**Formation energies for a set of crystals of space group P-4m2 that contain phosphorus**

We calculated the formation energies of 8 crystals of space group P-4m2 that contain phosphorus with PBEsol. The calculations used Quantum ESPRESSO. The table gives the results. Mean atomic masses are taken from the formula alone.

```
crystal    mean atomic mass (u)  formation energy (eV/atom)
KBaInP2                   70.64                      -0.290
AlGa2AsP4                 45.66                      -0.153
Ni3Pt3P2                 102.91                      -0.116
GaIn2As2P                 80.03                      -0.223
In4Sb3P                  106.94                      -0.079
Ga2PN                     46.11                      -0.273
Al3InP4                   39.96                      -0.476
Al6AsP5                   32.64                      -0.552
```

The formation energy largely follows the mean atomic mass. Crystals with a higher mean atomic mass mostly show a higher formation energy. Compare KBaInP2 with AlGa2AsP4. The mean atomic mass of KBaInP2 is higher, at 70.64 u against 45.66 u. But its formation energy is lower, at -0.290 eV/atom against -0.153 eV/atom. On average, the formation energy is -0.394 eV/atom for the 3 crystals that contain aluminium. For the rest, it is -0.196 eV/atom. The formation energy ranges from -0.552 eV/atom for Al6AsP5 to -0.079 eV/atom for In4Sb3P.